**Overview of the calculated minimum optical phonon frequency and mean nearest-neighbour distance of crystals of space group Pmm2**

The minimum optical phonon frequency and mean nearest-neighbour distance of 14 crystals of space group Pmm2 are listed in the table below. All values were calculated with PET-MAD-S 1.6+D3(BJ) in UPET.

```
crystal,min. optical phonon at Γ (cm⁻¹),mean nearest-neighbour distance (Å)
B4P3N,281.40,1.7770
Zr3HfO8,77.62,2.0656
Ti2BrN2Cl,51.30,2.1723
Mg2Cd2SeS3,45.41,2.4915
Zn2Cd2SeS3,38.43,2.4231
WMo3S8,34.08,2.4035
W3MoTe4Se4,13.27,2.5843
Cs2Ca2Br3Cl3,-39.78,2.9495
Cs2Pb2Br3Cl3,-45.65,3.0587
Cs2Sn2Br3Cl3,-85.48,3.0240
AlB7P4N4,-93.99,1.5898
GaB7P4N4,-98.00,1.5898
AlB7As8,-134.34,1.9582
B8AsPN6,-248.34,1.5140
```

The highest minimum optical phonon frequency in the table is found for B4P3N (281.40 cm⁻¹), and the lowest minimum optical phonon frequency for B8AsPN6 (−248.34 cm⁻¹). When the crystals are compared by mean nearest-neighbour distance, no consistent pattern in the minimum optical phonon frequency emerges.

In the table, negative phonon frequencies denote imaginary frequencies, which indicate that the structure is not stable in this form.